## Formation energy and mean nearest-neighbour distance of crystals of space group I222

Listed below are 10 crystals of space group I222 together with their formation energy and mean nearest-neighbour distance. These values were obtained from calculations with PBE performed in VASP 6.6.1.

| crystal | formation energy (eV/atom) | mean nearest-neighbour distance (Å) |
|---|---|---|
| GaTlSe2 | −0.340 | 2.72 |
| GaInS2 | −0.447 | 2.56 |
| K3Nb2Ag6PS12 | −0.628 | 2.43 |
| Na4VSbAs4 | −0.338 | 2.66 |
| Na4TaSbAs4 | −0.340 | 2.71 |
| Cs4VInP4 | −0.439 | 2.79 |
| GaInSe2 | −0.434 | 2.70 |
| K4MnZnTe4 | −0.826 | 3.07 |
| K3NbAg6P2S12 | −0.556 | 2.39 |
| GaInTe2 | −0.254 | 2.91 |

Of the crystals in the table, K4MnZnTe4 had the largest mean nearest-neighbour distance, at 3.07 Å, and K3NbAg6P2S12 the smallest, at 2.39 Å. Ordering the crystals by mean nearest-neighbour distance did not bring their formation energy into any evident pattern. For the series GaInS2 2.56 Å, GaInSe2 2.70 Å, GaInTe2 2.91 Å, which differed only in one element taken from successive periods of the same group, the mean nearest-neighbour distance increased each time.